**Crystals of three elements: computed band gaps**

The band gaps of 9 crystals of three elements, calculated at the r2SCANh level with VASP, are listed in the table. The crystal structures were not relaxed in these calculations but taken from a prior relaxation with r2SCAN+rVV10. Unlike the other quantities, the mean atomic mass is fixed by the chemical formula and requires no calculation.

| crystal | structure | mean atomic mass (u) | band gap (eV) |
|---|---|---|---|
| Ge3SnO6 | R3 | 43.26 | 3.9 |
| GeSn3O6 | R3 | 52.48 | 3.5 |
| Ge2SeS | Pmc2_1 | 64.07 | 1.7 |
| B3PN2 | Cmcm | 15.24 | 1.6 |
| WMo3Te8 | Imm2 | 124.37 | 1.3 |
| Sn2TeSe | Pmn2_1 | 111.00 | 1.0 |
| B6P5N | P-62m | 19.48 | 0.9 |
| Ge2TeSe | Pmn2_1 | 87.96 | 0.9 |
| B3P2N | Cmcm | 18.06 | 0.5 |

No clear relation between mean atomic mass and band gap is apparent in this set. With 3.9 eV, the band gap of Ge3SnO6 is the largest in the set. The smallest band gap, 0.5 eV, is calculated for B3P2N.